Calculated with SevenNet-l3i5 in SevenNet, the transverse speed of sound, elastic constant C12, Poisson's ratio and elastic constant C33 of 11 crystals of space group R3 are collected in the table below.

| crystal | transverse speed of sound (km/s) | C12 (GPa) | Poisson's ratio | C33 (GPa) |
|---|---|---|---|---|
| Mg2GeSnO6 | 4.19 | 118 | 0.27 | 280 |
| Mg2HfGeO6 | 3.57 | 125 | 0.28 | 220 |
| Sc3Al4GaO12 | 4.80 | 166 | 0.28 | 282 |
| Li2TaNbO6 | 3.08 | 62 | 0.28 | 212 |
| Na2TaNbO6 | 3.05 | 71 | 0.30 | 179 |
| La3ScO6 | 2.77 | 115 | 0.32 | 119 |
| Al2Cu3S6 | 2.29 | 32 | 0.33 | 92 |
| Mg2GeSnS6 | 2.66 | 60 | 0.34 | 101 |
| CdBiO3 | 1.94 | 99 | 0.35 | 105 |
| Mg2GeSnSe6 | 1.73 | 50 | 0.37 | 72 |
| TiFe2BiO6 | 2.21 | 125 | 0.39 | 156 |

Among these crystals, Sc3Al4GaO12 has the highest elastic constant C12, at 166 GPa, while Al2Cu3S6 has the lowest, at 32 GPa. Taken over the whole table, a higher elastic constant C33 is mostly found together with a higher elastic constant C12. Compare La3ScO6 and Li2TaNbO6. Although the elastic constant C12 of La3ScO6 is higher (115 GPa against 62 GPa), its elastic constant C33 (119 GPa) is lower than the 212 GPa of Li2TaNbO6. Averaged over the 8 crystals that contain oxygen, the elastic constant C12 comes to 110 GPa. For the others the mean is 47 GPa.